Calculated maximum atomic spin moment and maximum gap near the Fermi level for point defects in crystals that contain oxygen

PBE+D3(BJ) calculations with GPAW 26.7.0 were performed for 9 point defects in crystals that contain oxygen, and the resulting maximum atomic spin moment and maximum gap near the Fermi level are given in the table.

| crystal | crystal structure | defect | max. spin moment of an atom (μB) | max. gap near the Fermi level (eV) |
|---|---|---|---|---|
| Ge2CO2 | I-4m2 | Ge vacancy, cell of 24 atoms | 0.4 | 1.44 |
| SbOF | Pnma | Se-doped, cell of 24 atoms | 0.3 | 2.45 |
| NiO2 | P-3m1 | Ni vacancy, −0.5% biaxial strain in the (0001) plane, cell of 26 atoms | 0.3 | 0.22 |
| MgZnO2 | Pmma | Mn-doped, cell of 32 atoms | 4.2 | 0.71 |
| InBrO | Pmmn | 12.5% S | 0.5 | 1.40 |
| CdMoTeO6 | P-42_1m | Cu-doped, cell of 36 atoms | 0.6 | 2.03 |
| ZnPb3O4 | P4mm | 16.7% In | 0.2 | 0.72 |
| CdH2O2 | P-3m1 | 25% Ag | 0.5 | 0.69 |
| WMoO4 | P-6m2 | 6.25% F, −1% biaxial strain in the (0001) plane | 0.3 | 0.68 |

No clear relation between maximum atomic spin moment and maximum gap near the Fermi level is apparent in this set.